## Films with (0001) faces: electron affinity, minimum direct gap and ionisation energy

The table below lists the electron affinity, minimum direct gap and ionisation energy of 13 films with (0001) faces, calculated with LDA in GPAW. The calculations start from structures that had been relaxed beforehand with PBE.

```
crystal           crystal structure                     film  electron affinity (eV)  minimum direct gap (eV)  ionisation energy (eV)
Al2O3(0001)                    R-3c                    8.7 Å                   2.153                    4.719                    6.85
MgGeO3(0001)                    R-3                   13.9 Å                   2.717                    3.588                    6.20
AlGaO3(0001)                    R-3                    8.9 Å                   3.459                    3.439                    6.89
Ga2O3(0001)                    R-3c                    6.8 Å                   4.638                    2.886                    7.46
GeO2(0001)                   P3_221                    7.7 Å                   6.008                    2.569                    8.52
GaP(0001)                      R-3m                    6.4 Å                   3.701                    1.993                    5.16
Si3N4(0001)                  P6_3/m                    7.3 Å                   4.190                    1.855                    6.04
SnO2(0001)                   P3_221                   10.6 Å                   6.164                    1.635                    7.79
B6P(0001)                      R-3m                    7.9 Å                   4.525                    1.221                    5.70
Cu6Ag2SeO3(0001)                  –  12 Å, Se at the surface                   4.368                    0.947                    5.26
Cu3AgO2(0001)                     –   12 Å, O at the surface                   4.956                    0.858                    5.75
Ge(0001)                   P6_3/mmc          6.7 Å, H-capped                   4.092                    0.514                    4.61
Sn(0001)                   P6_3/mmc          3.9 Å, H-capped                   4.731                    0.398                    5.13
```

Of all entries, Sn(0001) has the smallest minimum direct gap at 0.398 eV, and Al2O3(0001) the largest at 4.719 eV. Crystals with a larger minimum direct gap mostly also have a higher ionisation energy. Not every pair follows the pattern. For Al2O3(0001) and GeO2(0001), the minimum direct gaps are 4.719 eV and 2.569 eV, so Al2O3(0001) has the larger minimum direct gap, yet the ionisation energies are 6.85 eV and 8.52 eV, and the ionisation energy of Al2O3(0001) is the lower one. The 8 crystals that contain oxygen have a mean minimum direct gap of 2.580 eV, and the others one of 1.196 eV.